Below you'll find volume per atom, formation energy, minimum direct gap and effective electron mass for 9 crystals of space group I-4. These are calculated values. I used VASP 6.6.1 with PBEsol.

| crystal | volume per atom (Å³) | formation energy (eV/atom) | minimum direct gap (eV) | electron mass (mₑ) |
|---|---|---|---|---|
| AgSnBO4 | 13.195 | -1.5088 | 0.95 | 0.3 |
| HfZn4SiO8 | 12.401 | -2.1357 | 2.47 | 0.3 |
| MgCd4S5 | 24.354 | -0.7783 | 1.44 | 0.2 |
| LiZnPO4 | 11.860 | -2.2119 | 5.09 | 0.5 |
| BaCdW2O8 | 14.473 | -2.2190 | 2.73 | 0.8 |
| AlTlAg2S4 | 22.713 | -0.4479 | 0.44 | 0.1 |
| YAlIn2N4 | 14.578 | -0.7266 | 1.59 | 0.3 |
| LiIn2AgS4 | 23.118 | -0.6897 | 1.24 | 0.2 |
| HfSi2GeO8 | 9.284 | -2.5977 | 2.44 | 0.4 |

The effective electron mass ranges from 0.1 mₑ for AlTlAg2S4 to 0.8 mₑ for BaCdW2O8. Crystals with a larger effective electron mass mostly have a lower formation energy. It's a tendency, not a rule.

It doesn't hold for every pair. LiZnPO4 has an effective electron mass of 0.5 mₑ and HfSi2GeO8 one of 0.4 mₑ. Still, the formation energy of LiZnPO4 (-2.2119 eV/atom) is higher than that of HfSi2GeO8 (-2.5977 eV/atom). Group the crystals by whether they contain sulfur. The 3 that do have a mean effective electron mass of 0.2 mₑ. The others come to 0.4 mₑ.